Computed distance to the site's neighbours, maximum gap near the Fermi level and change in volume per atom of point defects in crystals that contain selenium

I calculated the distance to the site's neighbours, maximum gap near the Fermi level and change in volume per atom of 10 point defects in crystals that contain selenium with r2SCAN, using VASP 6.6.1, and collected the results in the following table.

| crystal | crystal structure | defect | mean distance to neighbours (Å) | max. gap near the Fermi level (eV) | change in volume (%) |
|---|---|---|---|---|---|
| Zn2Cd2SeS3 | Cm | Ga-doped, cell of 32 atoms | 2.450 | 1.469 | -0.4 |
| Mg2Cd2Te3Se | Cm | 25% In | 2.916 | 1.010 | 2.0 |
| RbLiSe | P4/nmm | Cd-doped, cell of 24 atoms | 2.851 | 2.251 | 4.0 |
| LiGa2CuSe4 | I-4 | Ge-doped, cell of 32 atoms | 2.546 | 0.550 | 1.2 |
| Pb2SeS | C2/m | 6.25% Al | 2.594 | 0.933 | -1.6 |
| Zn2Cd4Se3S3 | P3m1 | P-doped, cell of 36 atoms | 2.490 | 1.124 | -0.1 |
| Mg2Cd4TeSe5 | P3m1 | Be-doped, cell of 48 atoms | 2.407 | 0.767 | -1.5 |
| Cd2TeSe | R3m | 14.3% P | 2.503 | 0.674 | -2.5 |
| GaInCuAgSe4 | I-4 | Pb-doped, cell of 32 atoms | 2.908 | 0.438 | 5.2 |
| Cu2ZnSnSe4 | I-4 | Te-doped, cell of 32 atoms | 2.744 | 0.247 | 1.1 |

When the crystals were compared, those with a larger change in volume per atom mostly also had a larger distance to the site's neighbours. The trend was broken by P-doped Zn2Cd4Se3S3 and Pb2SeS with 6.25% Al: although the change in volume per atom of P-doped Zn2Cd4Se3S3 (-0.1 %) was larger than that of Pb2SeS with 6.25% Al (-1.6 %), its distance to the site's neighbours (2.490 Å) was smaller than that of Pb2SeS with 6.25% Al (2.594 Å). Ga-doped Zn2Cd2SeS3 and Cd2TeSe with 14.3% P likewise went against the tendency. In our results Ga-doped Zn2Cd2SeS3 showed the larger change in volume per atom (-0.4 % versus -2.5 %) together with a smaller distance to the site's neighbours (2.450 Å versus 2.503 Å).